## Computed Fermi velocity and mean nearest-neighbour distance for a set of crystals that contain silver

The table lists the Fermi velocity and mean nearest-neighbour distance of 9 crystals that contain silver, all calculated with PBE in Quantum ESPRESSO 7.5.

| crystal | structure | mean Fermi velocity (×10⁵ m/s) | mean nearest-neighbour distance (Å) |
|---|---|---|---|
| NiCuAgSn | F-43m | 8.02 | 2.715 |
| AgRhIr2 | P3m1 | 4.31 | 2.707 |
| AlCuAgRh | F-43m | 6.74 | 2.662 |
| TaCo2Ag | P4/mmm | 4.05 | 2.627 |
| GaNiCuAg | F-43m | 7.76 | 2.614 |
| AgSe | zinc blende | 4.81 | 2.581 |
| NiCu2Ag | P-3m1 | 5.04 | 2.547 |
| AlCoAg | I4mm | 4.37 | 2.518 |
| InAgO2 | P4/mmm | 8.44 | 2.214 |

Sorting by Fermi velocity leaves the mean nearest-neighbour distance without a recognisable pattern. A mean Fermi velocity of 6.89 ×10⁵ m/s holds for the 4 crystals that contain copper, against 5.20 ×10⁵ m/s for the rest.